### Computed distance to the site's neighbours and change in volume per atom across calcium-doped crystals that contain oxygen

For 10 calcium-doped crystals that contain oxygen, we calculated the distance to the site's neighbours and change in volume per atom with PET-OMat-S+D3(BJ) as implemented in UPET.

```
crystal    crystal structure                      defect  mean distance to neighbours (Å)  change in volume (%)
Sr2NiTeO6               I4/m  Ca-doped, cell of 30 atoms                           2.6254                −1.000
ScIn3O6                   R3  Ca-doped, cell of 40 atoms                           2.3077                 1.758
Sr2ZrHfO6               I4/m  Ca-doped, cell of 30 atoms                           2.6823                −0.921
Ga2O3                   C2/m  Ca-doped, cell of 30 atoms                           2.1482                 3.611
LaNbO4                  C2/c  Ca-doped, cell of 24 atoms                           2.4785                −2.056
BaSrTi2O6                 Cm  Ca-doped, cell of 40 atoms                           2.8064                −1.274
Y2TaNbO8                  C2  Ca-doped, cell of 24 atoms                           2.4235                 1.146
LaY2Sc3O9                 Cm  Ca-doped, cell of 30 atoms                           2.4314                 0.572
ZrO2                  P2_1/c  Ca-doped, cell of 24 atoms                           2.3370                 2.901
KSbO3                    R-3  Ca-doped, cell of 40 atoms                           2.5869                −1.964
```

In most cases, the crystals with the larger distance to the site's neighbours have the smaller change in volume per atom. A departure from this pattern appears for Ca-doped Sr2ZrHfO6 and Ca-doped LaNbO4. The distance to the site's neighbours is larger for Ca-doped Sr2ZrHfO6 (2.6823 Å) than for Ca-doped LaNbO4 (2.4785 Å), yet the change in volume per atom is larger for Ca-doped Sr2ZrHfO6 (−0.921 %) than for Ca-doped LaNbO4 (−2.056 %).

The mean distance to the site's neighbours is 2.7047 Å among the 3 crystals that contain strontium and 2.3876 Å among the others. The distance to the site's neighbours is largest for Ca-doped BaSrTi2O6 and smallest for Ca-doped Ga2O3.